# Crystals that contain lead: calculated minimum direct gaps

The following table gives calculated minimum direct gaps for 9 crystals that contain lead. The calculations used WC and were carried out in GPAW 26.7.0. The structures used here were first relaxed with r2SCAN. The tabulated values were then calculated on those fixed structures. Note for newcomers: the mean atomic mass column comes from the chemical formula, not from the calculations.

```
crystal,structure,mean atomic mass (u),minimum direct gap (eV)
HfTiPb2O6,I4mm,73.68,2.668
TiSnPb2O6,Fm-3m,67.70,2.529
ZrTiPb2O6,P4mm,64.95,2.088
CsPbCl3,cubic perovskite,89.29,1.898
MgCdPb2O4,P4mm,76.89,1.685
ZnPbS2,R3m,84.17,1.487
SrPt2PbO6,P-6m2,78.10,1.432
CsPbI3,P4/mbm,144.16,1.384
MgPbSe2,R-3m,97.36,0.886
```

Of the crystals listed, HfTiPb2O6 has the largest minimum direct gap (2.668 eV) and MgPbSe2 has the smallest minimum direct gap (0.886 eV). Sorting by minimum direct gap and by mean atomic mass gives broadly opposite orders, since crystals with a larger minimum direct gap tend to have a lower mean atomic mass. When HfTiPb2O6 and ZrTiPb2O6 are compared, the tendency is reversed: HfTiPb2O6 has the larger minimum direct gap, 2.668 eV against 2.088 eV, yet its mean atomic mass is higher, 73.68 u against 64.95 u. Splitting the table by whether the crystals contain titanium gives a mean minimum direct gap of 2.428 eV for those 3 crystals and 1.462 eV for the rest.